### Table of change in volume per atom, distance to the site's neighbours and substitution energy for antimony-doped crystals

For each of 7 antimony-doped crystals, the table gives change in volume per atom, distance to the site's neighbours and substitution energy. Values are results of PET-OMat-S calculations carried out with UPET 0.3.1.

```
crystal      crystal structure                                                              defect  change in volume (%)  mean distance to neighbours (Å)  substitution energy (eV)
SiC                zinc blende                                          Sb-doped, cell of 32 atoms                   2.6                             2.09                     3.353
ZnSe                  wurtzite  Sb-doped, +2% biaxial strain in the (0001) plane, cell of 36 atoms                   0.9                             2.56                     2.082
AlAs               zinc blende                                          Sb-doped, cell of 32 atoms                   1.6                             2.64                     0.854
LaAu2Si2                I4/mmm   Sb-doped, −1% biaxial strain in the (001) plane, cell of 25 atoms                   2.1                             2.79                     0.615
Al3Ga2InAs6                 Cm                                          Sb-doped, cell of 24 atoms                   2.0                             2.66                     0.610
Cu2GeSe2S                 Imm2                                          Sb-doped, cell of 30 atoms                   1.2                             2.67                     0.287
Pd                         fcc                                          Sb-doped, cell of 27 atoms                   1.0                             2.80                    −1.967
```

In general, the distance to the site's neighbours is smaller where the substitution energy is higher. The relation is a tendency, not a rule. The tendency does not hold for Sb-doped LaAu2Si2 compared with Sb-doped Al3Ga2InAs6. With a higher substitution energy (0.615 eV, against 0.610 eV for Sb-doped Al3Ga2InAs6), Sb-doped LaAu2Si2 has a larger distance to the site's neighbours, 2.79 Å against 2.66 Å.